## Results for crystals of space group P-3m1: elastic constant C13 and elastic constant C33

Calculations with PET-OMat-S in UPET 0.3.1 provided the elastic constant C13 and elastic constant C33 of the 13 crystals of space group P-3m1 collected in the following table. Unlike the other quantities, the mean atomic mass is determined by the formula alone and was not calculated.

| crystal | mean atomic mass (u) | C13 (GPa) | C33 (GPa) |
|---|---|---|---|
| TlIr2Sn2 | 165 | 104.04 | 118.29 |
| CuPd3Sn4 | 107 | 82.41 | 128.07 |
| Fe2N3 | 31 | 203.24 | 633.56 |
| Ba2MnCrO6 | 48 | 20.01 | 235.64 |
| Ta5VC4 | 100 | 166.56 | 422.70 |
| Ga2FeF9 | 31 | 83.84 | 143.26 |
| Nb4V2C3 | 57 | 122.30 | 368.74 |
| In2CuAu | 123 | 50.55 | 131.10 |
| CeIn2As2 | 104 | 28.44 | 78.37 |
| Co6Pd | 66 | 91.72 | 319.39 |
| TiNb3Al2Rh6 | 83 | 130.01 | 287.17 |
| BaMg2Bi2 | 121 | 19.65 | 54.96 |
| CrFeSb2 | 88 | 42.10 | 178.62 |

Among the crystals in the table, Fe2N3 has the highest elastic constant C13, at 203.24 GPa, and BaMg2Bi2 has the lowest elastic constant C13, at 19.65 GPa. The table shows a tendency for the elastic constant C13 to increase along with the elastic constant C33, such that crystals with a higher elastic constant C33 mostly have a higher elastic constant C13. Ba2MnCrO6 and TlIr2Sn2 do not follow the tendency. The elastic constant C33 is 235.64 GPa for Ba2MnCrO6 and 118.29 GPa for TlIr2Sn2, so higher for Ba2MnCrO6, while the elastic constant C13 of Ba2MnCrO6 (20.01 GPa) is lower than that of TlIr2Sn2 (104.04 GPa).